### Calculated density of states near the Fermi level and maximum atomic spin moment of crystals that contain oxygen

This table contains 12 crystals that contain oxygen. Their density of states near the Fermi level and maximum atomic spin moment were computed with PBE in CP2K 2026.2. The crystal structures had previously been relaxed with PBEsol.

```
crystal             DOS within 0.2 eV of the Fermi level (states/eV per atom)  max. spin moment of an atom (μB)
CaRu2PbO6 (I-42m)                                                         1.0                               0.0
TiNbO4 (I-4m2)                                                            0.5                               0.5
RuPbTeO3 (Amm2)                                                           0.5                               0.7
Sr2CuWO6 (Fm-3m)                                                          0.2                               0.7
Sr2TiVO6 (P4/mmm)                                                         0.2                               0.8
La2NiO4 (I4/mmm)                                                          0.4                               0.9
TiOF (R-3m)                                                               0.7                               1.1
Co2TeO (P3m1)                                                             0.6                               2.2
Sr2TaFeO6 (P4/mmm)                                                        0.2                               3.5
LuScMn2O6 (P-3m1)                                                         0.1                               3.9
MnGa2PbO6 (P-6m2)                                                         0.1                               3.9
MnSbO3 (P6_3/mmc)                                                         0.1                               3.9
```

A general tendency is observed for the maximum atomic spin moment to fall as the density of states near the Fermi level rises. An exception is formed by Co2TeO and Sr2CuWO6: Co2TeO has the higher density of states near the Fermi level (0.6 states/eV per atom against 0.2 states/eV per atom), yet its maximum atomic spin moment is larger (2.2 μB against 0.7 μB). Averaged over the 3 crystals that contain manganese, the maximum atomic spin moment is 3.9 μB, compared with 1.2 μB for the rest of the table.